The effective hole mass and formation energy of 13 crystals that contain oxygen were obtained from r2SCAN calculations run in VASP 6.6.1, and the results are tabulated here.

| crystal | hole mass (mₑ) | formation energy (eV/atom) |
|---|---|---|
| NaBiO2 (I4_1/amd) | 0.24 | -1.4538 |
| ZnGe2SnO7 (C2) | 2.34 | -1.7905 |
| ZrSO (half-Heusler) | 0.55 | -2.0957 |
| K2Y2S3O (Pm) | 0.71 | -2.3535 |
| SiGeO4 (C222_1) | 2.58 | -2.3973 |
| Mg2ZnO3 (P3m1) | 1.10 | -2.5036 |
| ZrGeO4 (I-4m2) | 4.67 | -2.6877 |
| Li2LaAlO4 (C2/m) | 1.34 | -2.7149 |
| Li4TaNb3O12 (R3) | 2.03 | -2.8915 |
| Sr3Zr2PbO9 (P4/mmm) | 0.59 | -3.0141 |
| ZrHf2SnO8 (R3m) | 0.90 | -3.2595 |
| KYTi2O6 (P4/mmm) | 1.39 | -3.3225 |
| LaSc2AlO6 (Pmn2_1) | 1.57 | -3.5305 |

Of the crystals in the table, NaBiO2 had the highest formation energy, at -1.4538 eV/atom, and LaSc2AlO6 the lowest, at -3.5305 eV/atom. Sorting the crystals by effective hole mass did not bring the formation energies into any clear order.

Whether every crystal listed can actually be made was not shown by these calculations. Some exist only on paper.